For 13 crystals of two elements, the volume per atom and Fermi velocity were calculated with PBE using Quantum ESPRESSO, and the results are collected in the following table.

```
crystal            volume per atom (Å³)  mean Fermi velocity (×10⁵ m/s)
Ca3Mg (Fm-3m)                    35.901                            3.09
CaSi (Cmcm)                      23.680                            3.71
Cu3Ru (R-3m)                     12.552                            4.30
Sr2N (R-3m)                      29.856                            4.60
BaSb2 (P6/mmm)                   36.634                            4.87
CoN (zinc blende)                 9.561                            4.93
AlMo (R-3m)                      15.625                            5.77
ZrAl3 (I4/mmm)                   17.665                            5.93
RuW (P4/mmm)                     14.995                            5.98
AgW3 (Cu3Au type)                16.137                            6.19
MgB2 (P6/mmm)                     9.604                            8.30
CaIn (CsCl type)                 28.840                            8.77
In2Bi (P6/mmm)                   29.720                            9.30
```

The volume per atom ranges from 9.561 Å³ for CoN to 36.634 Å³ for BaSb2. Here the volume per atom varies without any evident dependence on the Fermi velocity. The Fermi velocity is nearly identical for BaSb2 and CoN, at 4.87 ×10⁵ m/s and 4.93 ×10⁵ m/s, but their volume per atom differs markedly, being 36.634 Å³ and 9.561 Å³ respectively. For the 3 crystals that contain calcium, the volume per atom averages 29.474 Å³. The remaining entries average 19.235 Å³.